## Comparing effective electron mass and band gap in crystals that contain tin

The table below collects the effective electron mass and band gap for 7 crystals that contain tin, computed with TPSS in VASP 6.6.1. Just so it's clear where the structures come from, they had been relaxed with LDA beforehand, not with the method used for these values. One column doesn't come from the calculations at all. The mean atomic mass follows directly from each formula.

```
crystal           electron mass (mₑ)  mean atomic mass (u)  band gap (eV)
Sr2TiSnO6 (P4mm)               2.946                  43.8           3.27
WSnO5 (Pmn2_1)                 0.593                  54.6           0.63
Ge3Sn3N8 (Pm)                  0.168                  49.0           0.95
Li2MoSnO6 (R-3)                1.111                  32.5           2.56
ZrSnS4 (Imma)                  0.485                  56.4           0.48
SnSiO4 (I4_1md)                0.289                  35.1           2.83
SiGeSnO6 (P2)                  0.511                  35.0           3.36
```

If we look down the band gap column, SiGeSnO6 has the largest band gap, 3.36 eV, while ZrSnS4 has the smallest band gap, 0.48 eV. Most of the time, the crystal with the higher mean atomic mass is the one with the smaller band gap. One exception is Sr2TiSnO6 against Li2MoSnO6: Sr2TiSnO6 has the higher mean atomic mass (43.8 u against 32.5 u), yet its band gap is larger, 3.27 eV against 2.56 eV.